GPAW 26.7.0 was used with WC to calculate band gap, formation energy, density and volume per atom. The calculations cover 9 crystals of space group P3m1. The table below gives the results.

```
crystal	band gap (eV)	formation energy (eV/atom)	density (g/cm³)	volume per atom (Å³)
AlSiCN	3.29	-0.828	3.214	10.473
LuScO3	3.58	-3.522	7.593	11.719
LaScO3	3.53	-3.398	5.673	13.573
TaNbC	0.00	-0.613	11.501	13.758
HfWC	0.00	-0.453	14.947	13.862
ZnBeS2	2.96	-0.930	3.440	16.714
HfWSi	0.00	0.026	12.324	17.535
IrPbAsP	0.00	0.042	8.837	23.738
In2SbP	0.00	-0.089	5.347	29.688
```

The volume per atom is largest for In2SbP (29.688 Å³) and smallest for AlSiCN (10.473 Å³). The formation energy and the volume per atom mostly rise together. Where the formation energy is higher, the volume per atom is usually larger too. Compare AlSiCN with LaScO3. The formation energy is -0.828 eV/atom for AlSiCN and -3.398 eV/atom for LaScO3, so it is higher for AlSiCN. The volume per atom is 10.473 Å³ for AlSiCN and 13.573 Å³ for LaScO3, which is smaller for AlSiCN. The mean volume per atom is 12.698 Å³ for the 3 crystals that contain carbon and 18.828 Å³ for all others.